**Computed density and mean nearest-neighbour distance for crystals of space group Pm that contain antimony**

This table contains density and mean nearest-neighbour distance of 18 crystals of space group Pm that contain antimony, computed at the LDA level with SIESTA 5.4.2. The mean atomic mass was obtained from the formula, not from the calculations.

```
crystal,mean atomic mass (u),density (g/cm³),mean nearest-neighbour distance (Å)
GaInSb2,107.02,5.721,2.6922
BiSbTe2Se,132.98,7.278,2.9721
In4SbAs2N,93.11,6.076,2.4198
In3SbAsP,95.35,5.523,2.6017
Sb2TeSeS,96.43,5.952,2.8520
Cd3Pd3Sb2,112.50,9.992,2.7273
Si3Ge3Sb8,91.16,4.755,2.6556
Ga2Sb2As3P,79.84,5.218,2.4525
LiInBiSb7Te14,123.73,6.806,2.9780
TaV2SbO10,40.33,5.284,1.8001
Al2Ga2Sb3P,73.71,4.680,2.5012
Bi3Sb,187.17,9.360,3.0202
Sb4Te2Se3S,101.12,6.114,2.8939
LiInBi7SbTe14,145.53,7.709,3.0185
Sb4Te2SeS3,91.74,5.784,2.8300
Al3Ga2InSb6,88.81,5.037,2.6493
Al2Ga2SbP3,51.01,3.859,2.3810
GaIn2BSb4,99.65,5.920,2.5053
```

In general, the mean atomic mass is higher where the density is higher. One exception is given by In4SbAs2N and GaInSb2, with values of density of 6.076 g/cm³ and 5.721 g/cm³ and values of mean atomic mass of 93.11 u and 107.02 u. Here the crystal with the higher density, In4SbAs2N, has the lower mean atomic mass. That GaInSb2 is less dense than In4SbAs2N despite heavier atoms is due to the room the atoms take up. Each occupies 31.062 Å³, compared with 25.448 Å³ in In4SbAs2N, and density is mean atomic mass over volume per atom. A mean density of 7.788 g/cm³ is found for the 4 crystals that contain bismuth. For the others, the mean is 5.708 g/cm³. The density ranges from 3.859 g/cm³ for Al2Ga2SbP3 to 9.992 g/cm³ for Cd3Pd3Sb2.